The table below lists the calculated gap between filled and empty levels, defect formation energy and maximum shift of a host atom of 6 point defects in crystals that contain tungsten. All values were obtained with r2SCAN in the unnamed plane-wave code.

| crystal | crystal structure | defect | gap between filled and empty levels (eV) | defect formation energy (eV) | max. shift of a host atom (Å) |
|---|---|---|---|---|---|
| W4S3O5 | – | O vacancy (site 3 of 4), sheet, cell of 35 atoms | 0.96 | 4.5 | 0.06 |
| WMoS4 | – | S-on-W antisite, sheet, cell of 36 atoms | 0.55 | 6.4 | 0.11 |
| WSeS | – | S-on-W antisite, sheet, cell of 36 atoms | 0.54 | 5.6 | 0.19 |
| WO3 | P4/nmm | Cu interstitial, cell of 33 atoms | 0.00 | 1.3 | 0.07 |
| WMoO6 | Pc | W interstitial, cell of 33 atoms | 0.00 | -0.3 | 0.65 |
| Li2CuWMoO8 | P1 | Cu-on-Li antisite (site 2 of 2), cell of 26 atoms | 0.00 | 3.3 | 0.08 |

In general, the gap between filled and empty levels is larger where the defect formation energy is higher, although the trend is not strict. The trend does not hold for the S-on-W antisite in WMoS4 and the O vacancy in W4S3O5. Although the defect formation energy of the S-on-W antisite in WMoS4, 6.4 eV, is higher than that of the O vacancy in W4S3O5, 4.5 eV, its gap between filled and empty levels is smaller, at 0.55 eV against 0.96 eV.